## Crystals of space group Pmm2, calculated effective electron mass and minimum direct gap

For 7 crystals of space group Pmm2 we calculated the effective electron mass and minimum direct gap with WC in SIESTA. The values are set out in the following table. The crystal structures were relaxed beforehand with PBEsol. The mean atomic mass column comes from the formula alone and involves no calculation.

```
crystal    electron mass (mₑ)  mean atomic mass (u)  minimum direct gap (eV)
SrHf2SnO6                 0.7                  65.9                    2.998
CaSn2PbO6                 0.2                  58.1                    1.895
Zr3HfO8                   0.8                  48.3                    4.139
SrHf2PbO6                 0.7                  74.8                    3.632
Sr2ZrSnO6                 0.3                  48.1                    2.803
SrCaHf2O6                 0.7                  58.1                    3.831
Sr2ZrHfO6                 0.6                  54.1                    3.742
```

For effective electron mass, the extremes are Zr3HfO8 at 0.8 mₑ and CaSn2PbO6 at 0.2 mₑ, the former being the largest and the latter the smallest in the table. The data suggest that the effective electron mass is generally larger for crystals with a larger minimum direct gap. Sr2ZrHfO6 and SrHf2SnO6 are an exception: the minimum direct gap of Sr2ZrHfO6 is larger (3.742 eV against 2.998 eV), but its effective electron mass of 0.6 mₑ is smaller than that of SrHf2SnO6 (0.7 mₑ). Averaged over the 3 crystals that contain tin, the effective electron mass is 0.4 mₑ. For the others the mean is 0.7 mₑ.